This entry gives the calculated maximum atomic spin moment, volume per atom and density for 10 crystals of space group P4mm, obtained with PBEsol in VASP 6.6.1. The mean atomic mass listed here derives from the formula and needs no calculation.

```
crystal,mean atomic mass (u),max. spin moment of an atom (μB),volume per atom (Å³),density (g/cm³)
Fe2Co3Ni2Pt7,126.53,2.834,13.031,16.124
Fe3NiPtRu,87.06,2.734,12.299,11.755
Fe6CoNi2Pt,70.65,2.747,11.508,10.194
Fe2Co3Au3,109.92,2.905,13.253,13.773
Fe4PbAs,84.25,2.504,14.721,9.504
NaLiFe2Bi2,93.26,2.509,21.398,7.237
CoPdSiGe,66.52,0.070,13.181,8.380
Mn2Fe2Co3Pt7,125.99,3.555,13.433,15.576
Ni2Ru2SiGe,70.04,0.586,12.430,9.357
Co3Ni3Cu2,60.00,1.671,10.623,9.379
```

The table places Mn2Fe2Co3Pt7 at the top in maximum atomic spin moment with 3.555 μB and CoPdSiGe at the bottom with 0.070 μB. As a rule, the maximum atomic spin moment is larger where the mean atomic mass is higher, with some exceptions. Against the trend, the maximum atomic spin moment of NaLiFe2Bi2 is smaller than that of Fe6CoNi2Pt, 2.509 μB against 2.747 μB, although its mean atomic mass is higher, 93.26 u against 70.65 u. The mean maximum atomic spin moment is 2.827 μB for the 7 crystals that contain iron and 0.776 μB for all other entries.